### Maximum atomic spin moments of crystals that contain oxygen

We now look at 6 crystals that contain oxygen. Their maximum atomic spin moments, as given below, come from LDA+U calculations carried out in GPAW. All structures had first been relaxed with r2SCAN+rVV10, and the calculations were then done on those structures. Unlike the other columns, the mean atomic mass needs no calculation of the crystal. The formula fixes it.

```
crystal   structure  mean atomic mass (u)  max. spin moment of an atom (μB)
NiO       rock salt                    37                               1.8
CoMoTeO6   P2_12_12                    42                               2.6
CoH2O2        P-3m1                    19                               2.7
Cr2SBr2O       Pmm2                    52                               3.0
Cr2SI2O        Pmm2                    68                               3.1
Cr2TeI2O       Pmm2                    84                               3.5
```

There is a general tendency for the maximum atomic spin moment to be larger in crystals whose mean atomic mass is higher. Not every pair follows this. Although NiO has a higher mean atomic mass than CoH2O2 (37 u against 19 u), its maximum atomic spin moment is smaller (1.8 μB against 2.7 μB). The 3 crystals that contain chromium have a mean maximum atomic spin moment of 3.2 μB, while the others have a mean of 2.4 μB. The largest maximum atomic spin moment in the table belongs to Cr2TeI2O (3.5 μB). The smallest maximum atomic spin moment belongs to NiO (1.8 μB).

Whether every one of these crystals can be made is not something these calculations can answer. Some exist only as calculated structures.